Calculations with vdW-DF in SIESTA 5.4.2 gave work function and density of states near the Fermi level for 7 films that contain niobium, as tabulated below. Geometries come from an earlier relaxation with PBEsol.

| crystal | crystal structure | film | work function (eV) | DOS within 0.2 eV of the Fermi level (states/eV per atom) |
|---|---|---|---|---|
| HfTiNbN3(010) | Imm2 | 6.5 Å | 2.534 | 0.3 |
| Nb2W(001) | – | 10 Å, Nb at the surface | 3.134 | 1.3 |
| TaNbW(001) | – | 10 Å, Ta at the surface | 3.267 | 1.1 |
| NbWMo(001) | – | 10 Å, Mo at the surface | 3.382 | 1.5 |
| TaNbAl6(010) | C2/m | 9.6 Å | 4.102 | 0.4 |
| NbWSi(001) | – | 10 Å, Si at the surface | 4.605 | 0.6 |
| TiNbO4(100) | Cmmm | 9.9 Å | 4.868 | 0.4 |

NbWMo(001) has the highest density of states near the Fermi level, 1.5 states/eV per atom, and HfTiNbN3(010) the lowest, 0.3 states/eV per atom. No clear link between density of states near the Fermi level and work function appears in these data. The 4 crystals that contain tungsten have a mean density of states near the Fermi level of 1.1 states/eV per atom. The others average 0.4 states/eV per atom.